Point defects in crystals that contain zinc, with calculated substitution energy, distance to the site's neighbours and change in volume per atom

The following values of substitution energy, distance to the site's neighbours and change in volume per atom were obtained by calculation for 13 point defects in crystals that contain zinc. All calculations used PBEsol as implemented in Quantum ESPRESSO 7.5.

```
crystal      crystal structure                                                                defect  substitution energy (eV)  mean distance to neighbours (Å)  change in volume (%)
LaZn                 CsCl type                                            Cu-doped, cell of 32 atoms                      0.46                            3.144                 -0.43
ZnCuAgSiTe4                I-4                                            Ge-doped, cell of 32 atoms                      0.00                            2.643                  0.62
ZnCu                      R-3m                                            Al-doped, cell of 32 atoms                     -0.17                            2.600                  0.27
Zn2Cd2SeS3                P3m1                                            Hg-doped, cell of 32 atoms                      1.14                            2.549                  1.68
Cu2ZnSnS4                I-42m                                            Hg-doped, cell of 32 atoms                      1.32                            2.525                  1.82
SrZn2P2                  P-3m1                                            As-doped, cell of 30 atoms                      0.16                            2.523                  0.81
Zn6SeS5                   P3m1                                            As-doped, cell of 48 atoms                      2.51                            2.391                  0.51
Mg2ZnO3                  P-3m1  Sb-doped, +1.2% biaxial strain in the (0001) plane, cell of 24 atoms                      7.87                            2.270                  4.48
Mg3ZnO4                  Pm-3m                                            Ag-doped, cell of 32 atoms                      3.54                            2.253                  2.35
Mg5ZnO6                   C2/m                                             F-doped, cell of 24 atoms                      1.65                            2.235                  3.47
Zn2SiO4                  I-42d                                            In-doped, cell of 28 atoms                      6.85                            2.028                  4.81
ZnCdO2                    P3m1                                            Sn-doped, cell of 32 atoms                     -1.02                            2.017                 -0.23
MgZn2O3                   P3m1                                            Al-doped, cell of 36 atoms                     -2.57                            1.807                  0.09
```

As a tendency, the crystals whose change in volume per atom is larger also show a higher substitution energy. An exception is found in Al-doped ZnCu and Cu-doped LaZn: the change in volume per atom of Al-doped ZnCu is larger (0.27 % against -0.43 %), but its substitution energy of -0.17 eV is lower than the 0.46 eV of Cu-doped LaZn.

Likewise, Hg-doped Zn2Cd2SeS3 has the larger change in volume per atom when compared with As-doped Zn6SeS5, with 1.68 % against 0.51 %. Its substitution energy is nevertheless lower: 1.14 eV for Hg-doped Zn2Cd2SeS3 and 2.51 eV for As-doped Zn6SeS5. The highest substitution energy in the table is that of Sb-doped Mg2ZnO3, at 7.87 eV, and the lowest is that of Al-doped MgZn2O3, at -2.57 eV. The defects are neutral, and their energies refer to atoms exchanged with the pure elements.